**Crystals that contain oxygen: band gap and Poisson's ratio**

The following table gathers 8 crystals that contain oxygen. For each of them, the band gap and Poisson's ratio were obtained by calculation with AM05+U in VASP.

```
crystal,band gap (eV),Poisson's ratio
SiO2 (P4_2/mnm),5.409,0.2061
Sr3NiO4 (Pm-3m),0.758,0.2424
BaSrTiSnO6 (F-43m),3.069,0.2452
GeO2 (P4_2/mnm),1.353,0.2651
TiO2 (P4_2/mnm),2.255,0.2838
SnO2 (P4_2/mnm),0.923,0.2997
ZrO2 (P4_2/mnm),3.587,0.3002
ScGaCu2O4 (P-3m1),1.347,0.3540
```

The Poisson's ratio and the band gap do not appear to be related in any clear way for these crystals.